Calculations with PBEsol in VASP 6.6.1 gave the volume per atom, density and formation energy of the 9 crystals that contain carbon shown below. Mean atomic masses are taken from the formulas, not from the calculations.

\begin{tabular}{lrrrrr}
\hline
crystal & structure & volume per atom (Å³) & density (g/cm³) & formation energy (eV/atom) & mean atomic mass (u) \\
\hline
Si5Sn2C & Cmm2 & 20.189 & 4.0 & 0.34 & 48.7 \\
In2W2PC & Amm2 & 16.622 & 10.7 & 0.22 & 106.7 \\
Ta8Nb2C5 & C2/m & 13.667 & 13.7 & -0.64 & 112.9 \\
Re6SiGeC2 & P4/mmm & 13.211 & 15.6 & 0.49 & 124.2 \\
Zr4HfC2N3 & I4/mmm & 12.084 & 8.4 & -1.60 & 60.9 \\
Al2AsCNO & R-3m & 11.365 & 4.2 & -0.66 & 28.5 \\
Hf4VCN4 & R3m & 10.952 & 12.6 & -1.62 & 83.3 \\
Nb4WCN4 & P3m1 & 10.630 & 9.7 & -1.00 & 62.4 \\
Nb2V2CN3 & Imm2 & 9.700 & 7.3 & -1.07 & 42.7 \\
\hline
\end{tabular}

Re6SiGeC2 shows the highest formation energy of the set, 0.49 eV/atom, and Hf4VCN4 the lowest, -1.62 eV/atom. Crystals with a larger volume per atom tend to have a higher formation energy as well. The trend does not hold for In2W2PC against Re6SiGeC2. Although In2W2PC has a larger volume per atom, 16.622 Å³ compared with 13.211 Å³, its formation energy of 0.22 eV/atom is lower than the 0.49 eV/atom of Re6SiGeC2. Averaged over the 5 crystals that contain nitrogen, the formation energy is -1.19 eV/atom. The remaining crystals average 0.10 eV/atom.